**Crystals of space group P-43m: Poisson's ratio and formation energy**

Here are 7 crystals of space group P-43m. Their Poisson's ratio and formation energy were calculated with PBE in the unnamed plane-wave code.

| crystal | Poisson's ratio | formation energy (eV/atom) |
|---|---|---|
| Na3Li5Se4 | 0.343 | -1.1425 |
| LuSc3Au4Sn4 | 0.289 | -0.7725 |
| Cu4SO | 0.475 | -0.2514 |
| In4P3N | 0.297 | -0.0554 |
| GaIn3N4 | 0.301 | 0.0176 |
| Si4GeSn3 | 0.223 | 0.1417 |
| SnC7 | 0.206 | 1.3188 |

Crystals with a higher Poisson's ratio mostly have a lower formation energy. Compare GaIn3N4 and LuSc3Au4Sn4: the Poisson's ratio of GaIn3N4 is higher (0.301 against 0.289), while its formation energy is higher (0.0176 eV/atom against -0.7725 eV/atom). The highest Poisson's ratio belongs to Cu4SO (0.475) and the lowest to SnC7 (0.206). The 3 crystals that contain tin have a mean Poisson's ratio of 0.239, the others 0.354.